### Lattice parameter c and lattice parameter b of crystals of space group C222 that contain oxygen: calculated values

The following table covers 11 crystals of space group C222 that contain oxygen. The lattice parameter c and lattice parameter b given there were calculated in UPET with PET-OMat-S.

```json
[
  {"crystal": "HfNb3O8", "c (Å)": 5.807, "b (Å)": 9.2695},
  {"crystal": "Ti3VO8", "c (Å)": 5.379, "b (Å)": 9.6988},
  {"crystal": "ZrTiV2O8", "c (Å)": 5.443, "b (Å)": 9.9966},
  {"crystal": "ZrHfSi2O8", "c (Å)": 5.304, "b (Å)": 9.8939},
  {"crystal": "ZrHfTi2O8", "c (Å)": 5.543, "b (Å)": 10.1914},
  {"crystal": "HfTi3O8", "c (Å)": 5.453, "b (Å)": 9.9739},
  {"crystal": "ScNb2VO8", "c (Å)": 5.601, "b (Å)": 10.1567},
  {"crystal": "Si2SnO6", "c (Å)": 5.913, "b (Å)": 9.5910},
  {"crystal": "Hf3SnO8", "c (Å)": 5.657, "b (Å)": 10.6450},
  {"crystal": "ScNb2AlO8", "c (Å)": 5.536, "b (Å)": 10.0122},
  {"crystal": "Hf3VO8", "c (Å)": 5.599, "b (Å)": 10.3562}
]
```

The lattice parameter b does not follow the lattice parameter c in any clear way here. The 3 crystals that contain zirconium have a mean lattice parameter c of 5.430 Å, the others one of 5.618 Å.